# Table of band gaps for crystals of space group P3m1 that contain sulfur

We calculated the band gaps of 9 crystals of space group P3m1 that contain sulfur. The method was PBEsol, and the program was Quantum ESPRESSO. The results are in the table. We did not relax the structures here. That had been done earlier with PBE. No calculation was needed for the mean atomic mass. The formula fixed it.

| crystal | mean atomic mass (u) | band gap (eV) |
|---|---|---|
| Hg4TeSeS2 | 134.13 | 0.000 |
| CdHgSeS | 106.01 | 0.000 |
| MgHg3Se2S2 | 106.02 | 0.000 |
| Mg2ZnCd3Se5S | 73.18 | 0.780 |
| MgCd3Se2S2 | 72.95 | 0.853 |
| Mg3TeSeS | 51.92 | 1.308 |
| Zn3CdS4 | 54.60 | 1.340 |
| MgZn3Se2S2 | 55.31 | 1.473 |
| Mg6Se5S | 47.73 | 2.499 |

The series MgZn3Se2S2 1.473 eV, MgCd3Se2S2 0.853 eV, MgHg3Se2S2 0.000 eV replaced one element by the next in its group. Each step lowered the band gap. A higher mean atomic mass generally went with a smaller band gap. This was a tendency, not a strict rule. Compare MgZn3Se2S2 with Mg3TeSeS. The mean atomic mass of MgZn3Se2S2 was 55.31 u, that of Mg3TeSeS was 51.92 u. The band gap came to 1.473 eV and 1.308 eV. So the band gap of MgZn3Se2S2 was larger, against the tendency.